We look at 8 films that contain oxygen. Their mean nearest-neighbour distance, band gap and electron affinity were calculated with PBEsol. The code was Quantum ESPRESSO.

| crystal | crystal structure | film | mean nearest-neighbour distance (Å) | band gap (eV) | electron affinity (eV) |
|---|---|---|---|---|---|
| Si2N2O(010) | Cmc2_1 | 11.0 Å | 1.654 | 3.138 | 3.5 |
| SnSiO4(110) | C222_1 | 5.1 Å | 1.705 | 2.677 | 5.6 |
| Y2HfSiO7(010) | Cm | 9.2 Å | 1.849 | 3.927 | 1.8 |
| Ti3SeO5(001) | – | 14 Å, Se at the surface | 1.883 | 1.575 | 5.1 |
| MgTiO3(11-20) | R-3 | 10.1 Å | 1.884 | 2.955 | 3.9 |
| BaWO4(001) | I4_1/a | 6.3 Å | 1.931 | 4.676 | 2.1 |
| YMnO3(100) | Pnma | 5.6 Å | 1.941 | 0.976 | 4.0 |
| La2O3(0001) | P-3m1 | 18.1 Å | 2.416 | 3.914 | 1.6 |

The electron affinity ranges from 1.6 eV for La2O3(0001) to 5.6 eV for SnSiO4(110). Sort the crystals by band gap. The electron affinity then mostly falls along the list. So a larger band gap tends to go with a smaller electron affinity. The tendency does not hold for SnSiO4(110) and YMnO3(100). The band gap is 2.677 eV for SnSiO4(110) and 0.976 eV for YMnO3(100). The electron affinity is 5.6 eV for SnSiO4(110) and 4.0 eV for YMnO3(100), so larger for SnSiO4(110).